# Calculated band gap and volume per atom of crystals that contain oxygen

This entry collects band gap and volume per atom for 10 crystals that contain oxygen. The values come from LDA+U calculations carried out in VASP 6.6.1. The mean atomic mass given for each crystal follows from its formula alone.

```
crystal                    mean atomic mass (u)  band gap (eV)  volume per atom (Å³)
BaPbO3 (cubic perovskite)                  78.5          0.000                 15.66
CdO (wurtzite)                             64.2          0.000                 15.70
MoO3 (P6/mmm)                              36.0          0.281                 14.58
PbTiO3 (cubic perovskite)                  60.6          1.881                 11.94
CdMoSnO6 (P312)                            47.0          1.990                 12.35
TiO2 (P4_2/mnm)                            26.6          2.252                 10.50
HfTiPb2O6 (P4/mmm)                         73.7          2.271                 12.70
ScTaPb2O6 (Amm2)                           73.6          2.574                 13.21
HfO2 (P4_2/mnm)                            70.2          3.866                 12.09
SiO2 (P4_2/mnm)                            20.0          5.673                  7.72
```

Crystals with a larger volume per atom generally have a smaller band gap, though not without exception. ScTaPb2O6 and PbTiO3 run against this trend. The volume per atom of ScTaPb2O6 is larger (13.21 Å³ versus 11.94 Å³), while its band gap is larger (2.574 eV versus 1.881 eV). Likewise, HfO2 has a larger volume per atom than TiO2 (12.09 Å³ and 10.50 Å³ respectively), although its band gap, 3.866 eV, is larger than the 2.252 eV found for TiO2. The volume per atom ranges from 7.72 Å³ for SiO2 to 15.70 Å³ for CdO.